This table covers 8 crystals of space group Cm. The effective electron mass and volume per atom shown for each were computed with PBE+D3, and the runs were done in SIESTA.

```
crystal      electron mass (mₑ)  volume per atom (Å³)
MgZnCdO3                   0.19                  13.5
Mg3HgTeS3                  0.17                  25.7
Mg3ZnSe4                   0.17                  25.7
MgZnSe2                    0.15                  24.9
Ga7InSe4S4                 0.14                  24.5
Be3Cd4Te6Se                0.14                  28.0
Zn3Cd4Te6Se                0.07                  31.5
Zn3Cd5Te8                  0.07                  32.7
```

The volume per atom is largest for Zn3Cd5Te8, with 32.7 Å³, and smallest for MgZnCdO3, with 13.5 Å³. Crystals with a larger volume per atom mostly have a smaller effective electron mass, though the trend is not strict. The trend does not hold for Mg3HgTeS3 and Ga7InSe4S4. With 25.7 Å³ against 24.5 Å³, Mg3HgTeS3 has the larger volume per atom, and still its effective electron mass, at 0.17 mₑ, is larger than that of Ga7InSe4S4, at 0.14 mₑ. If we split the table, the 4 crystals that contain tellurium come to a mean volume per atom of 29.5 Å³, compared with 22.1 Å³ for the remaining ones.